# Crystals of four elements: calculated mean nearest-neighbour distance and formation energy

The table below lists the mean nearest-neighbour distance and formation energy of 18 crystals of four elements, all calculated with PBE+D3(BJ) in VASP.

```
crystal      structure  mean nearest-neighbour distance (Å)  formation energy (eV/atom)
Ba2InAuCl8        P4mm                               2.7188                     -1.6027
In2BrClO2         Pmm2                               2.3088                     -1.4336
ZrHf2TeSe5          Cm                               2.6786                     -1.2466
AlAgBr2Cl2          Cm                               2.4557                     -1.0921
Hf2Sn2Se5S3         Cm                               2.6162                     -0.9396
HfTiAs2Br2          Pm                               2.5882                     -0.8783
TaMo3Te2S6       P-6m2                               2.5002                     -0.8184
ZrTaTe3S            Pm                               2.6540                     -0.7646
V2Sn2SeS7         P3m1                               2.4786                     -0.6340
GaIn3Se2S2         R3m                               2.5536                     -0.5401
AlGa3In2N6        P31m                               1.9557                     -0.4940
ReW3Se7S          P3m1                               2.5132                     -0.4800
Re3MoSe3S5          Pm                               2.4203                     -0.4697
TaPtTe2Se2        P2/m                               2.6167                     -0.3053
BiSbTe2Se         C2/m                               2.9964                     -0.2467
SiSnTe2S2           Pm                               2.5121                     -0.2018
Al2B4SbN5        P-3m1                               1.8642                     -0.0306
Cd2AsPTe6           Cm                               2.5905                     -0.0052
```

The highest formation energy in the table was found for Cd2AsPTe6 (-0.0052 eV/atom), the lowest formation energy for Ba2InAuCl8 (-1.6027 eV/atom). The mean nearest-neighbour distance did not follow the formation energy in any clear way across these crystals. We compared the 3 crystals that contain chlorine with the rest: their mean formation energy was -1.3761 eV/atom, compared with -0.5370 eV/atom for the others.